The table gives calculated values of the maximum gap near the Fermi level and substitution energy for 16 point defects in crystals that contain indium. The calculations were done in Quantum ESPRESSO with PBE.

```
crystal	crystal structure	defect	max. gap near the Fermi level (eV)	substitution energy (eV)
Al3InO6	R3	Si-doped, cell of 40 atoms	3.24	3.14
ScAl2InO6	R3	Y-doped, cell of 40 atoms	3.24	0.05
Al2GaInO6	R3	W-doped, cell of 40 atoms	3.12	2.08
Sc2GaInO6	R3	Sn-doped, cell of 40 atoms	2.81	2.07
ScZnInO4	Imma	Ga-doped, cell of 28 atoms	2.08	4.20
MgGaInO4	R3m	Li-doped, cell of 28 atoms	1.83	3.69
Al2GaInN4	I-4	Zn-doped, cell of 32 atoms	1.58	4.22
AlGaInN3	Cm	Ge-doped, cell of 36 atoms	1.31	0.02
Y2ScInN4	I-4m2	Al-doped, cell of 32 atoms	1.00	-1.75
GaInCdO4	Imma	F-doped, cell of 28 atoms	0.86	-0.52
InGaZnO4	R3m	Sn-doped, cell of 28 atoms	0.74	1.82
Al2In3P5	R3m	Sb-doped, cell of 30 atoms	0.74	1.07
GaInO3	Cm	Hg-doped, cell of 30 atoms	0.70	5.21
AlInCdO4	Imma	Tl-doped, cell of 28 atoms	0.68	1.50
YScInN3	I4mm	Ti-doped, cell of 30 atoms	0.63	1.05
Al2Ga3InN6	P3m1	Se-doped, cell of 36 atoms	0.35	2.62
```

Looking at the substitution energy, the two ends of the range are Hg-doped GaInO3 with 5.21 eV and Al-doped Y2ScInN4 with -1.75 eV. Knowing the substitution energy of a crystal here does not say much about its maximum gap near the Fermi level.

The defects are neutral, and their energies are given for atoms exchanged with the pure elements.